# Mean nearest-neighbour distance, density and maximum zone-centre phonon frequency without LO shift of crystals of space group C2/m that contain sulfur

Below are 15 crystals of space group C2/m that contain sulfur. For each one the table gives the mean nearest-neighbour distance, density and maximum zone-centre phonon frequency without LO shift, as calculated with PET-OMat-S in UPET.

| crystal | mean nearest-neighbour distance (Å) | density (g/cm³) | max. phonon at Γ, no LO shift (cm⁻¹) |
|---|---|---|---|
| HfAg2PbS4 | 2.651 | 6.488 | 293.7 |
| Mg5SeS4 | 2.599 | 2.959 | 307.2 |
| Al2NiS4 | 2.381 | 3.412 | 398.9 |
| Pb5TeS4 | 2.995 | 7.487 | 205.1 |
| Ge3Se2S | 2.747 | 5.151 | 208.2 |
| ZnCuS2 | 2.335 | 4.696 | 319.4 |
| TiMo2SnS8 | 2.435 | 4.038 | 359.2 |
| SnPb4Te3S2 | 3.039 | 7.320 | 161.8 |
| NaFeS2O8 | 1.599 | 2.872 | 1218.1 |
| Zn6Se5S | 2.609 | 5.938 | 198.8 |
| Cd4Te2SeS | 2.869 | 6.634 | 169.8 |
| Pb4Te2SeS | 3.112 | 7.787 | 149.5 |
| Pt2MoSnS8 | 2.429 | 5.396 | 326.8 |
| Pb2BiAsS6 | 2.576 | 5.905 | 264.0 |
| RbKHo2S4 | 2.881 | 4.527 | 267.8 |

Crystals with a higher density tend to have a lower maximum zone-centre phonon frequency without LO shift, though there are exceptions. Exceptions exist. For HfAg2PbS4, the density is 6.488 g/cm³ and the maximum zone-centre phonon frequency without LO shift 293.7 cm⁻¹, for Ge3Se2S they are 5.151 g/cm³ and 208.2 cm⁻¹, so the density of HfAg2PbS4 is higher while its maximum zone-centre phonon frequency without LO shift is higher. Likewise, the density of Pt2MoSnS8 (5.396 g/cm³) is higher than that of RbKHo2S4 (4.527 g/cm³), yet the maximum zone-centre phonon frequency without LO shift of Pt2MoSnS8 is higher, at 326.8 cm⁻¹ against 267.8 cm⁻¹. The 4 crystals that contain tellurium have a mean density of 7.307 g/cm³. The rest average 4.671 g/cm³. At the top end of the density range sits Pb4Te2SeS with 7.787 g/cm³, and at the bottom end sits NaFeS2O8 with 2.872 g/cm³.